### Calculated change in volume per atom and substitution energy for gallium-doped crystals

So what we're looking at is change in volume per atom and substitution energy for 10 gallium-doped crystals, all calculated with PBE in VASP.

```
crystal,crystal structure,defect,change in volume (%),substitution energy (eV)
Si3Sn,P3m1,"Ga-doped, cell of 36 atoms",-1.57,-0.4
InP,zinc blende,"Ga-doped, cell of 32 atoms",-1.42,-0.2
NaAu2,cubic Laves,"Ga-doped, cell of 24 atoms",-0.80,-0.1
Sc2Al,P6_3/mmc,"Ga-doped, cell of 36 atoms",-0.27,-0.4
Pd,fcc,"Ga-doped, cell of 27 atoms",-0.25,-2.1
Si3Ge7,R3m,"Ga-doped, cell of 30 atoms",0.53,0.2
Ta2Si,I4/mcm,"Ga-doped, cell of 24 atoms",0.63,1.0
SiC,I-4m2,"Ga-doped, −1.2% biaxial strain in the (001) plane, cell of 32 atoms",0.86,2.6
AlRh,CsCl type,"Ga-doped, cell of 32 atoms",1.07,3.0
ZnHgSe2,P3m1,"Ga-doped, cell of 32 atoms",1.13,0.7
```

Now compare substitution energy with change in volume per atom: crystals with a higher substitution energy mostly have a larger change in volume per atom too. Against the trend, Ga-doped InP has a higher substitution energy than Ga-doped Pd, -0.2 eV against -2.1 eV, and a change in volume per atom that is smaller, -1.42 % against -0.25 %. Likewise for Ga-doped SiC and Ga-doped ZnHgSe2: Ga-doped SiC comes with the higher substitution energy (2.6 eV versus 0.7 eV), and still the change in volume per atom of Ga-doped SiC is smaller than that of Ga-doped ZnHgSe2, 0.86 % as opposed to 1.13 %.